### Table of formation energy, volume per atom and density for crystals that contain oxygen

In the following table, 12 crystals that contain oxygen are compared by their formation energy, volume per atom and density, as calculated with MACE-MPA-0 in MACE 0.3.16. The mean atomic mass is not a calculated result but follows directly from the chemical formula.

| crystal | formation energy (eV/atom) | volume per atom (Å³) | mean atomic mass (u) | density (g/cm³) |
|---|---|---|---|---|
| Zn2SiO4 (I4/mmm) | -1.7274 | 9.50 | 31.83 | 5.6 |
| Li2CO3 (C2/c) | -2.0547 | 10.15 | 12.31 | 2.0 |
| TaAl3O7 (C222_1) | -2.7423 | 10.40 | 33.99 | 5.4 |
| Al3GaCu4O8 (P-3m1) | -2.0144 | 10.58 | 33.30 | 5.2 |
| CdHgC2O6 (R-3) | -1.3143 | 12.46 | 43.30 | 5.8 |
| ZrHf2SnO8 (Immm) | -3.1558 | 12.89 | 57.91 | 7.5 |
| Hf3TiO8 (C222) | -3.5903 | 13.62 | 59.28 | 7.2 |
| Mg2Cd3O5 (I-4m2) | -1.7639 | 14.93 | 46.58 | 5.2 |
| MgCd2O3 (Cmc2_1) | -1.6784 | 15.26 | 49.52 | 5.4 |
| BaCO3 (R32) | -2.3968 | 17.64 | 39.47 | 3.7 |
| TiGe2O6 (C222) | -2.2375 | 18.04 | 32.12 | 3.0 |
| HfSi3O8 (R3m) | -3.0300 | 20.02 | 32.56 | 2.7 |

A higher density tends to go with a higher mean atomic mass, although the relation is not strict. The tendency does not hold for Zn2SiO4 and BaCO3: Zn2SiO4 has the higher density of the two, 5.6 g/cm³ against 3.7 g/cm³, but its mean atomic mass, 31.83 u, is lower than that of BaCO3, 39.47 u.

Because density is mean atomic mass divided by volume per atom, heavier atoms can be outweighed by a larger volume. This is the case for BaCO3, whose atoms take up 17.64 Å³ each against 9.50 Å³ in Zn2SiO4, making it the less dense crystal. Of the crystals listed, ZrHf2SnO8 has the highest density, at 7.5 g/cm³, and Li2CO3 has the lowest, at 2.0 g/cm³.